The following table gives the calculated density, maximum zone-centre phonon frequency without LO shift and minimum optical phonon frequency of 15 crystals of three elements. The calculations were carried out with PET-OMAD-S in UPET 0.3.1. Unlike the other quantities, the mean atomic mass follows from the formula and is not a calculated result.

| crystal | structure | density (g/cm³) | mean atomic mass (u) | max. phonon at Γ, no LO shift (cm⁻¹) | min. optical phonon at Γ (cm⁻¹) |
|---|---|---|---|---|---|
| BaInAs | P6_3/mmc | 5.91 | 109.0 | 163.1 | -52.6 |
| Pb10SeS9 | C2/m | 7.79 | 122.0 | 216.7 | 23.5 |
| NbAg2Rh | P4/mmm | 10.64 | 102.9 | 221.4 | 84.1 |
| CsMgBi | P4/nmm | 5.44 | 122.1 | 228.8 | 45.9 |
| SiSnSe | P4/nmm | 5.76 | 75.3 | 283.7 | -89.3 |
| Al3SbAs2 | I-4m2 | 3.92 | 58.8 | 359.4 | 69.3 |
| MgSiAs2 | Pna2_1 | 3.58 | 50.6 | 400.3 | 53.5 |
| CaBe2Sb2 | P-3m1 | 4.67 | 60.3 | 401.8 | 40.3 |
| W3MoSi8 | P2/m | 9.04 | 72.7 | 422.2 | 144.2 |
| WSiAs | P4/nmm | 10.49 | 95.6 | 458.3 | 106.0 |
| CaZrO3 | cubic perovskite | 4.33 | 35.9 | 598.3 | -177.0 |
| Nb4CN3 | R-3m | 8.26 | 53.2 | 669.8 | 108.3 |
| Ta5NbC6 | C2/m | 13.51 | 89.1 | 695.6 | 85.9 |
| MoSiO5 | Amm2 | 4.28 | 29.1 | 862.7 | 123.0 |
| MgCN2 | R-3m | 2.46 | 16.1 | 2123.9 | 241.2 |

- Of all entries, the maximum zone-centre phonon frequency without LO shift of MgCN2 is the highest, with 2123.9 cm⁻¹. The maximum zone-centre phonon frequency without LO shift of BaInAs is the lowest, with 163.1 cm⁻¹.
- As a rule, though not without exceptions, the crystals with the higher mean atomic masses are those with the lower maximum zone-centre phonon frequencies without LO shift.
- An exception is provided by Ta5NbC6 and MgSiAs2. The mean atomic mass is higher for Ta5NbC6, at 89.1 u compared with 50.6 u, yet the maximum zone-centre phonon frequency without LO shift of Ta5NbC6 is higher, at 695.6 cm⁻¹ compared with 400.3 cm⁻¹.
- The 3 crystals that contain carbon have a mean maximum zone-centre phonon frequency without LO shift of 1163.1 cm⁻¹, while the mean for the remaining crystals is 384.7 cm⁻¹.

A negative entry in the table of phonon frequencies is to be read as an imaginary frequency. Where one occurs, the structure is not stable in this form.